### Calculated density, shear modulus and minimum direct gap of crystals of space group I4/mmm

For 8 crystals of space group I4/mmm, the density, shear modulus and minimum direct gap were obtained from PBE calculations carried out with VASP, and the results are collected in the following table.

| crystal | density (g/cm³) | shear modulus (GPa) | minimum direct gap (eV) |
|---|---|---|---|
| Sr4P2O | 3.79 | 33 | 1.288 |
| Sc2SeO2 | 4.43 | 27 | 1.987 |
| Sc2AlN3 | 4.12 | 156 | 0.416 |
| Sr4Bi2O | 5.77 | 25 | 0.958 |
| BaAg2Se2 | 6.68 | 18 | 0.682 |
| NaLi2F3 | 2.55 | 32 | 7.329 |
| Sr4Sb2O | 4.65 | 28 | 1.107 |
| Sr4As2O | 4.37 | 32 | 1.241 |

The shear modulus ranges from 18 GPa for BaAg2Se2 to 156 GPa for Sc2AlN3. As a rule, those crystals whose shear modulus is higher have a density that is lower. An exception is Sc2AlN3 compared with NaLi2F3. Its shear modulus is higher: 156 GPa versus 32 GPa. Its density is higher: 4.12 g/cm³ versus 2.55 g/cm³. Replacing one element by its heavier congeners gives Sr4P2O 33 GPa, Sr4As2O 32 GPa, Sr4Sb2O 28 GPa, Sr4Bi2O 25 GPa, and the shear modulus decreases each time.